## Calculated isotopically pure lattice thermal conductivity at 300 K, formation energy and volume per atom of crystals that contain tellurium

This table shows the isotopically pure lattice thermal conductivity at 300 K, formation energy and volume per atom of 11 crystals that contain tellurium. None of the values is measured: all were calculated in UPET with PET-MAD-S 1.6.

\begin{tabular}{lrrr}
\hline
crystal & lattice thermal conductivity at 300 K, single isotopes (W/(m K)) & formation energy (eV/atom) & volume per atom (Å³) \\
\hline
Zn4Te2SeS (P3m1) & 9.68 & -0.71 & 24.8 \\
ZnTe (zinc blende) & 30.20 & -0.60 & 28.5 \\
Al2CuAgTe4 (I-4) & 4.24 & -0.44 & 29.0 \\
MgZn3Te4 (I-42m) & 17.50 & -0.71 & 29.7 \\
Zn5Cd2Te7 (R3m) & 6.20 & -0.57 & 30.3 \\
Cd4Te2SeS (P3m1) & 3.13 & -0.65 & 30.9 \\
Mg4Te3Se (P-4m2) & 12.19 & -1.17 & 31.7 \\
In2CuAgTe4 (I-4) & 3.37 & -0.37 & 32.1 \\
Tl2CuAgTe4 (I-4) & 2.79 & -0.19 & 33.2 \\
KYTe2 (R-3m) & 3.23 & -1.71 & 35.6 \\
CsLaTe2 (R-3m) & 1.51 & -1.81 & 43.4 \\
\hline
\end{tabular}

Crystals with a higher isotopically pure lattice thermal conductivity at 300 K tend to have a smaller volume per atom. An exception is Mg4Te3Se. Its isotopically pure lattice thermal conductivity at 300 K (12.19 W/(m K)) is higher than that of Al2CuAgTe4 (4.24 W/(m K)), while its volume per atom (31.7 Å³) is larger than that of Al2CuAgTe4 (29.0 Å³). The same kind of exception appears for MgZn3Te4 and Zn4Te2SeS. Although the isotopically pure lattice thermal conductivity at 300 K of MgZn3Te4 (17.50 W/(m K)) is higher than that of Zn4Te2SeS (9.68 W/(m K)), the volume per atom of MgZn3Te4 (29.7 Å³) is larger than that of Zn4Te2SeS (24.8 Å³).